Crystals that contain tungsten: calculated density, mean nearest-neighbour distance and minimum direct gap

Here we look at 16 crystals that contain tungsten. Their density, mean nearest-neighbour distance and minimum direct gap, as listed below, are results of calculations with rVV10, performed in the unnamed plane-wave code. A word of caution is in order. Calculations like these do not reveal whether all of these crystals can be made, and some are known only on paper.

```
crystal     structure  density (g/cm³)  mean nearest-neighbour distance (Å)  minimum direct gap (eV)
WMo3S12            Pm            3.571                                2.213                    0.980
WMoO6          P2_1/m            6.057                                1.791                    2.224
WMo3Se6S2        P3m1            6.778                                2.527                    0.671
ZnWO4            C2/c            6.994                                1.867                    3.306
WS2               R3m            7.391                                2.440                    1.773
WMo3Te4Se4       Imm2            7.473                                2.635                    0.929
WMo3Te6Se2       Imm2            7.605                                2.702                    0.730
WMoSe4           Pmma            7.715                                2.569                    1.099
WMo3Te8          Pmm2            7.763                                2.765                    0.814
WSeS              R3m            8.196                                2.488                    1.633
WMoTe4           Pmma            8.215                                2.766                    0.837
W3MoSe8          Imm2            8.283                                2.571                    1.176
WSe2           P6_3mc            8.798                                2.574                    1.448
W2TeSe3          C2/m            8.888                                2.605                    1.129
W2TeSe3          Imm2            8.894                                2.606                    0.921
W2TeSe3            Cm            8.911                                2.605                    1.145
```

- Among these crystals, the minimum direct gap is largest for ZnWO4 and smallest for WMo3Se6S2, with values of 3.306 eV and 0.671 eV respectively.
- Broadly speaking, the minimum direct gap decreases as the mean nearest-neighbour distance increases in this set, so that a larger mean nearest-neighbour distance generally means a smaller minimum direct gap.
- Not every crystal fits this picture. For WMo3Te4Se4 the mean nearest-neighbour distance is 2.635 Å, which is larger than the 2.527 Å of WMo3Se6S2, but for WMo3Se6S2 the minimum direct gap is 0.671 eV, and that of WMo3Te4Se4, 0.929 eV, is larger.
- The 7 crystals that contain tellurium have a mean minimum direct gap of 0.929 eV, while the others have a mean of 1.590 eV.